Below are the density, lattice parameter a and band gap for 7 crystals of space group I-4m2 that contain selenium. I obtained every value from optB86b-vdW calculations run in VASP.

```
crystal	density (g/cm³)	a (Å)	band gap (eV)
Hg5Se3S2	7.61	4.323	0.00
GeBi2Te2Se2	6.89	6.001	0.00
GeSb2Te2Se2	5.86	5.881	0.00
Cd5Se3S2	5.20	4.275	0.60
Zn5Se3S2	4.81	3.946	1.41
MgScSe2I	4.00	4.283	1.74
Mg5Se3S2	2.82	4.133	2.77
```

I find the largest lattice parameter a for GeBi2Te2Se2, at 6.001 Å, and the smallest lattice parameter a for Zn5Se3S2, at 3.946 Å. Broadly, a crystal with a larger lattice parameter a has a smaller band gap in these results. The trend does not hold for MgScSe2I and Cd5Se3S2. Although the lattice parameter a of MgScSe2I is larger (4.283 Å compared with 4.275 Å), its band gap of 1.74 eV is larger than the 0.60 eV of Cd5Se3S2. Hg5Se3S2 and MgScSe2I have nearly the same lattice parameter a (4.323 Å and 4.283 Å), yet their band gap differs clearly, at 0.00 eV against 1.74 eV.